Listed below are the volume per atom and elastic constant C12 of 11 crystals of space group P31m. None of the values is taken from experiment: each was calculated with SevenNet-0, with SevenNet used for the runs.

```
crystal,volume per atom (Å³),C12 (GPa)
Ta4CN,13.8,228.03
HfWN,13.8,211.29
Al5GaAs2N4,14.5,81.00
Ga6AsN5,13.5,75.13
GaIn5As2N4,19.0,66.91
Al3GaIn2P5N,20.4,64.19
Al3GaIn2P6,22.5,56.25
PtPb2,27.3,35.18
Hg6Te3SeS2,32.6,33.89
Cd6Te3SeS2,31.7,32.23
Na2SeO,20.3,20.35
```

As a rule, though not without exceptions, the elastic constant C12 is lower for those crystals whose volume per atom is larger. If PtPb2 is compared with Na2SeO, the tendency is seen to be reversed. The volume per atom of PtPb2 (27.3 Å³) is larger than that of Na2SeO (20.3 Å³), whereas its elastic constant C12 (35.18 GPa) is higher than that of Na2SeO (20.35 GPa). At one end of the range lies Hg6Te3SeS2, whose volume per atom of 32.6 Å³ is the largest in the table. At the other end lies Ga6AsN5, with 13.5 Å³.